**Crystals that contain cadmium: band gaps**

For 11 crystals that contain cadmium, the band gaps were calculated with RPBE+D3, using GPAW. The results are given in the following table. The calculations used structures that had previously been relaxed with PBE. The mean atomic mass given in the table was not a result of the calculations but followed directly from the chemical formula.

| crystal | structure | band gap (eV) | mean atomic mass (u) |
|---|---|---|---|
| Zn3CdO4 | P3m1 | 0.26 | 46.6 |
| CdS | wurtzite | 1.28 | 72.2 |
| MgCdSe2 | P6_3mc | 1.46 | 73.7 |
| ZnBeCdTe3 | P3m1 | 1.19 | 94.9 |
| ZnCdTeSe | R3m | 0.79 | 96.1 |
| MgZnCdTe3 | P3m1 | 1.04 | 97.5 |
| ZnCd2HgTe2Se2 | Pc | 0.25 | 113.0 |
| CdTe | zinc blende | 0.78 | 120.0 |
| ZnCdHgTe3 | P3m1 | 0.21 | 126.9 |
| CdHgTeSe | Pmm2 | 0.00 | 129.9 |
| CdHgTeSe | R3m | 0.00 | 129.9 |

The 4 crystals that contain mercury had a mean band gap of 0.11 eV, against 0.97 eV for the others. Crystals with a higher mean atomic mass generally had a smaller band gap. This did not hold for ZnBeCdTe3 and Zn3CdO4. The mean atomic mass of ZnBeCdTe3, 94.9 u, exceeded that of Zn3CdO4, 46.6 u, but the band gap of ZnBeCdTe3 was larger, at 1.19 eV against 0.26 eV. Calculations with RPBE+D3 generally underestimate band gaps relative to measurement.